The table below holds calculated values of bulk modulus, minimum optical phonon frequency and shear modulus for 9 crystals of space group C2/m. All of them come from SevenNet-l3i5 runs in SevenNet.

```
crystal	bulk modulus (GPa)	min. optical phonon at Γ (cm⁻¹)	shear modulus (GPa)
ZnSnO3	72	78.0	30.6
Sc4PClO4	80	47.1	32.0
Zn13Cr	80	50.0	21.1
ZrAl6W	128	95.8	37.2
La2ScInO6	142	47.0	60.2
Ta2Br	142	41.8	20.3
Lu3In2N5	174	91.0	92.9
CoNi2Pt3	223	80.4	72.6
Fe2WB3	286	126.6	112.8
```

Of all entries, Fe2WB3 reaches the highest shear modulus (112.8 GPa), while Ta2Br stays at the lowest (20.3 GPa). A higher bulk modulus tends to go with a higher shear modulus. Compare Ta2Br with Sc4PClO4: Ta2Br has the higher bulk modulus (142 GPa versus 80 GPa) but the lower shear modulus (20.3 GPa versus 32.0 GPa).